For 10 germanium-doped crystals, substitution energy and change in volume per atom were calculated with PET-OMat-S+D3(BJ), using UPET. The results are collected below.

| crystal | crystal structure | defect | substitution energy (eV) | change in volume (%) |
|---|---|---|---|---|
| SiC | wurtzite | Ge-doped, cell of 36 atoms | 4.10 | 4.49 |
| Ga3InTe2Se2 | P3m1 | Ge-doped, cell of 32 atoms | 1.15 | 0.47 |
| Ga2In2Se3S | P3m1 | Ge-doped, cell of 32 atoms | 1.10 | 0.21 |
| Mn4Al11 | P-1 | Ge-doped, cell of 30 atoms | 0.25 | -0.09 |
| Ga2SeS | P-6m2 | Ge-doped, cell of 32 atoms | 1.01 | -0.29 |
| SbI3 | R-3 | Ge-doped, −0.5% biaxial strain in the (0001) plane, cell of 32 atoms | 0.21 | -0.35 |
| In2S3 | R-3c | Ge-doped, cell of 30 atoms | 1.30 | -0.86 |
| Al3Sb2As | P3m1 | Ge-doped, cell of 36 atoms | 0.52 | -1.14 |
| B2SbAs | R3m | Ge-doped, cell of 28 atoms | -0.43 | -1.92 |
| In2O3 | R3m | Ge-doped, cell of 35 atoms | -0.63 | -2.05 |

Ge-doped SiC has the highest substitution energy in the table (4.10 eV), and Ge-doped In2O3 has the lowest substitution energy (-0.63 eV). Crystals with higher substitution energies mostly have larger changes in volume per atom as well. The trend does not always hold. Ge-doped In2S3 has a higher substitution energy than Ge-doped Mn4Al11 (1.30 eV against 0.25 eV), yet its change in volume per atom is smaller: -0.86 % compared with -0.09 %. Each defect is neutral. Its energy assumes that atoms are exchanged with the pure elements.